# Calculated values of maximum atomic spin moment and formation energy for crystals of space group Cmmm

Listed below are the maximum atomic spin moment and formation energy of 14 crystals of space group Cmmm, as calculated with PBE in VASP.

```
crystal	max. spin moment of an atom (μB)	formation energy (eV/atom)
TaV2MoO8	1.52	-2.36
Ta2IrRuO8	0.60	-1.85
NbVS4	0.85	-0.81
TaVSe4	1.66	-0.58
Lu2Mn3B2P4	2.45	-0.53
Ta5CrC6	2.08	-0.51
Hf2Cr3B6	0.00	-0.45
La3Ga7Fe2	1.92	-0.43
Zr5Fe2B2C5	0.00	-0.43
Lu2Mn3Si6	2.62	-0.31
V2Se5	0.77	-0.29
Fe6Co5Ni	2.78	-0.04
Co3Pd	1.79	0.09
NiRu	0.09	0.35
```

The highest formation energy in the table is found for NiRu (0.35 eV/atom), and the lowest formation energy for TaV2MoO8 (-2.36 eV/atom). Within this set, the maximum atomic spin moment cannot be inferred from the formation energy, as no clear trend connects the two. Averaged over the 4 crystals that contain tantalum, the formation energy is -1.32 eV/atom. For the other crystals, the average is -0.29 eV/atom.